### Computed values of band gap and electronic permittivity for crystals that contain silicon

Calculations with PBE in VASP were carried out for 12 crystals that contain silicon, and the resulting band gap and electronic permittivity are tabulated below. The calculations were performed on structures previously relaxed with PBEsol. No calculation is needed for the mean atomic mass, which is determined by the formula of each crystal. Band gaps calculated with PBE are usually smaller than measured ones.

```json
[
  {"crystal": "Hf3Si3N8", "structure": "P-6", "band gap (eV)": 2.338, "electronic relative permittivity": 5.48, "mean atomic mass (u)": 52.27},
  {"crystal": "SiSnC2", "structure": "P3m1", "band gap (eV)": 1.650, "electronic relative permittivity": 8.11, "mean atomic mass (u)": 42.70},
  {"crystal": "SiGe4SnN8", "structure": "R3m", "band gap (eV)": 1.637, "electronic relative permittivity": 6.62, "mean atomic mass (u)": 39.24},
  {"crystal": "Ge2SiN4", "structure": "R3m", "band gap (eV)": 2.039, "electronic relative permittivity": 6.16, "mean atomic mass (u)": 32.77},
  {"crystal": "Si3SnC4", "structure": "P3m1", "band gap (eV)": 1.048, "electronic relative permittivity": 7.71, "mean atomic mass (u)": 31.38},
  {"crystal": "GeSiC2", "structure": "P3m1", "band gap (eV)": 2.315, "electronic relative permittivity": 7.41, "mean atomic mass (u)": 31.18},
  {"crystal": "MgSiN2", "structure": "I-42d", "band gap (eV)": 3.496, "electronic relative permittivity": 4.43, "mean atomic mass (u)": 20.10},
  {"crystal": "MgSiN2", "structure": "R-3m", "band gap (eV)": 4.330, "electronic relative permittivity": 5.11, "mean atomic mass (u)": 20.10},
  {"crystal": "MgSiN2", "structure": "Pna2_1", "band gap (eV)": 4.125, "electronic relative permittivity": 4.33, "mean atomic mass (u)": 20.10},
  {"crystal": "Si3N4", "structure": "I-43d", "band gap (eV)": 4.106, "electronic relative permittivity": 4.66, "mean atomic mass (u)": 20.04},
  {"crystal": "Si3N4", "structure": "P6_3/m", "band gap (eV)": 4.309, "electronic relative permittivity": 4.25, "mean atomic mass (u)": 20.04},
  {"crystal": "Si2CN4", "structure": "P2_1/m", "band gap (eV)": 2.063, "electronic relative permittivity": 4.75, "mean atomic mass (u)": 17.74}
]
```

Of the crystals listed, SiSnC2 has the highest electronic permittivity (8.11), while Si3N4 (P6_3/m) has the lowest electronic permittivity (4.25). On the whole, a higher electronic permittivity is accompanied by a smaller band gap, though some exceptions occur. The trend does not hold for MgSiN2 (R-3m) and MgSiN2 (I-42d): although MgSiN2 (R-3m) has the higher electronic permittivity of the two (5.11 against 4.43), its band gap of 4.330 eV is larger than the 3.496 eV of MgSiN2 (I-42d).